Calculations were carried out with SevenNet 0.13.0 at the SevenNet-l3i5 level for 15 crystals of space group P2_1/m. The Young's modulus and bulk modulus obtained are listed below. Unlike the other quantities, the mean atomic mass follows from the composition alone and was not obtained from the calculations.

```
crystal        Young's modulus (GPa)  bulk modulus (GPa)  mean atomic mass (u)
CsLuSeS                           55                38.3                   105
HfVO4                             68               106.4                    49
NaLi2F3                           68                45.3                    16
ZrHfSe4                           68                65.0                    98
ZrHfS4                            92                72.0                    66
NiPdSi2                           94               156.3                    55
NiPtSiGe                         106               144.2                    89
PdIrSi2                          107               157.3                    89
ZrHfO4                           108               137.4                    56
ZrGeO4                           111                89.3                    38
Li2TaNbGe2O10                    117                95.5                    37
CoPtSi2                          138               176.8                    78
SiGeSnN4                         149               160.8                    39
Ni3Pd                            167               183.1                    71
Nb2NiPtSi2                       184               203.1                    83
```

A tendency is observed for the bulk modulus to be higher where the Young's modulus is higher. Not every pair fits. For ZrGeO4 the Young's modulus is 111 GPa and the bulk modulus is 89.3 GPa. For NiPdSi2 they are 94 GPa and 156.3 GPa. The bulk modulus of ZrGeO4 is lower, although its Young's modulus is higher.

For Li2TaNbGe2O10 relative to NiPtSiGe, too, the tendency is not observed. With 117 GPa against 106 GPa, the Young's modulus of Li2TaNbGe2O10 is higher, whereas its bulk modulus of 95.5 GPa is lower than the value of 144.2 GPa found for NiPtSiGe. Of all entries, Nb2NiPtSi2 has the highest Young's modulus and CsLuSeS the lowest, with 184 GPa and 55 GPa respectively. Descending one group in the series ZrHfO4 108 GPa, ZrHfS4 92 GPa, ZrHfSe4 68 GPa, with all other elements unchanged, leads to a lower Young's modulus at each step. The mean Young's modulus is 143 GPa for the 3 crystals that contain platinum and 100 GPa for those that do not.